# Single layers that contain iodine compared by ionisation energy and band gap

Below are 7 single layers that contain iodine with their ionisation energy and band gap, all computed at the HSE06@PBE level using GPAW 26.7.0. The structures had been relaxed beforehand with r2SCAN.

```
crystal  ionisation energy (eV)  band gap (eV)
InI                       5.279          2.811
ZrTe2I2                   5.665          1.853
TlI                       5.680          3.344
NbS2I2                    5.834          2.372
SbI3                      6.565          2.829
MgI2                      7.039          4.627
CaI2                      7.358          5.189
```

Of all entries, CaI2 has the largest band gap, at 5.189 eV, and ZrTe2I2 the smallest, at 1.853 eV. On the whole, entries whose ionisation energy is higher also show a larger band gap. ZrTe2I2 runs against this trend: its ionisation energy is higher than that of InI (5.665 eV against 5.279 eV), yet its band gap, at 1.853 eV, is smaller than the 2.811 eV of InI. The ionisation energy of ZrTe2I2 is 5.665 eV and that of TlI is 5.680 eV, nearly equal, but the band gaps differ clearly, 1.853 eV versus 3.344 eV.